Here we turn to 8 point defects in crystals that contain silicon. Their change in volume per atom, distance to the site's neighbours and substitution energy, as listed in the table, come from calculations with PBE performed in CP2K 2026.2.

| crystal | crystal structure | defect | change in volume (%) | mean distance to neighbours (Å) | substitution energy (eV) |
|---|---|---|---|---|---|
| SiGe4C5 | Cm | Ga-doped, cell of 30 atoms | −0.102 | 2.0529 | −0.173 |
| Si7Ge | R3 | P-doped, −1.5% biaxial strain in the (0001) plane, cell of 32 atoms | −0.099 | 2.3560 | −0.131 |
| PdRuSi4 | R-3m | Ga-doped, cell of 24 atoms | 0.921 | 2.7343 | 0.074 |
| Si2Ge | P-3m1 | As-doped, −1.2% biaxial strain in the (0001) plane, cell of 54 atoms | 0.362 | 2.4690 | 0.475 |
| SiGe | P-3m1 | As-doped, cell of 32 atoms | 0.289 | 2.4707 | 0.520 |
| Si | R-3m | Sb-doped, −2.4% biaxial strain in the (111) plane, cell of 32 atoms | 1.147 | 2.5545 | 1.268 |
| Si5Ge3 | P3m1 | Sb-doped, −3% biaxial strain in the (0001) plane, cell of 32 atoms | 0.991 | 2.5823 | 1.272 |
| SiGe2C | P-4m2 | In-doped, cell of 32 atoms | 1.893 | 2.5171 | 1.740 |

The largest change in volume per atom in the table, 1.893 %, belongs to In-doped SiGe2C, whereas Ga-doped SiGe4C5 has the smallest, −0.102 %. Crystals with a higher substitution energy tend to have a larger change in volume per atom as well. A comparison of As-doped SiGe with Ga-doped PdRuSi4 runs the other way. With 0.520 eV against 0.074 eV, the substitution energy of As-doped SiGe is higher, while its change in volume per atom, 0.289 % against 0.921 %, is smaller.

Each defect is taken as neutral, and its energy is stated for atoms exchanged with the pure elements.